We consider here 9 crystals that contain aluminium, whose volume per atom and Debye temperature were computed with PBEsol in VASP and are listed in the table that follows.

| crystal | volume per atom (Å³) | elastic Debye temperature (K) |
|---|---|---|
| Al2Si2O7 (Fd-3m) | 8.33 | 814.13 |
| TiAlN2 (P4/mmm) | 8.92 | 1019.68 |
| AlGaCu2O4 (P-3m1) | 10.43 | 534.99 |
| LuScAl2O6 (P-3m1) | 10.71 | 626.30 |
| Al2GaBP2N2 (Pm) | 13.21 | 639.08 |
| HfAlPd2 (P6_3/mmc) | 16.50 | 313.62 |
| AlGa5As4P2 (Pmm2) | 21.82 | 369.19 |
| Al3GaInSb5 (R3m) | 30.20 | 253.40 |
| AlIn2Bi3 (P3m1) | 35.85 | 154.65 |

Taken as a whole, the table shows the Debye temperature decreasing as the volume per atom increases, albeit not in every case. The tendency does not hold for Al2GaBP2N2 and AlGaCu2O4. Although the volume per atom of Al2GaBP2N2 is larger (13.21 Å³ as against 10.43 Å³), its Debye temperature of 639.08 K is higher than the 534.99 K of AlGaCu2O4.